# Crystals of space group P6_222 compared by shear modulus, longitudinal speed of sound and elastic constant C13

With MACE-MPA-0 in MACE, we calculate the shear modulus, longitudinal speed of sound and elastic constant C13 of 12 crystals of space group P6_222 and list them below. The formula fixes the mean atomic mass, so no calculation enters it.

\begin{tabular}{lrrrr}
\hline
crystal & shear modulus (GPa) & mean atomic mass (u) & longitudinal speed of sound (km/s) & C13 (GPa) \\
\hline
CaTeO4 & 17.20 & 39 & 4.732 & 29 \\
CaSeO4 & 28.37 & 31 & 5.706 & 37 \\
Mg2Co & 24.22 & 36 & 5.285 & 38 \\
Mg2Pd & 24.66 & 52 & 4.683 & 39 \\
VGa2 & 43.33 & 63 & 5.083 & 69 \\
MoPb2 & 30.87 & 170 & 2.995 & 69 \\
MoSn2 & 50.13 & 111 & 4.157 & 74 \\
TiSi2 & 115.91 & 35 & 8.846 & 106 \\
VSi2 & 148.81 & 36 & 9.492 & 129 \\
CrSi2 & 138.70 & 36 & 8.810 & 136 \\
NbSi2 & 134.96 & 50 & 8.525 & 155 \\
MoSi2 & 173.84 & 51 & 8.880 & 168 \\
\hline
\end{tabular}

Where the shear modulus is higher, the elastic constant C13 tends to be higher too. VSi2 and NbSi2 break the tendency. The shear modulus is higher for VSi2 (148.81 GPa, against 134.96 GPa), while the elastic constant C13 is lower for VSi2 (129 GPa, against 155 GPa). On average, the shear modulus is 142.44 GPa for the 5 crystals that contain silicon and 31.25 GPa for the others. The shear modulus is highest for MoSi2 and lowest for CaTeO4: 173.84 GPa against 17.20 GPa.